# Mean nearest-neighbour distance and surface energy of films that contain zirconium, calculated values

The table lists the mean nearest-neighbour distance and surface energy of 8 films that contain zirconium, calculated with PBEsol in SIESTA 5.4.2.

```
crystal       crystal structure    film  mean nearest-neighbour distance (Å)  surface energy (J/m²)
ZrTiSi2(100)             Pmn2_1   3.7 Å                                 2.52                   2.21
Zr2Pd(100)               I4/mmm   6.6 Å                                 2.74                   2.21
ZrHfSe4(100)              I-4m2   5.3 Å                                 2.53                   0.32
ZrTiN2(110)              P4/mmm   6.7 Å                                 2.14                   1.55
ZrO2(100)              P4_2/nmc   9.0 Å                                 2.06                   1.64
ZrHfO4(001)              P2_1/c  10.8 Å                                 2.01                   1.49
ZrN(10-10)            NiAs type   5.5 Å                                 2.19                   1.78
Ba2ZrS4(100)             I4/mmm   9.9 Å                                 2.65                   0.51
```

ZrTiSi2(100) (mean nearest-neighbour distance 2.52 Å, surface energy 2.21 J/m²) and ZrHfSe4(100) (mean nearest-neighbour distance 2.53 Å, surface energy 0.32 J/m²) are nearly matched in the first property and distinct in the second. No clear relation between mean nearest-neighbour distance and surface energy is evident in this table.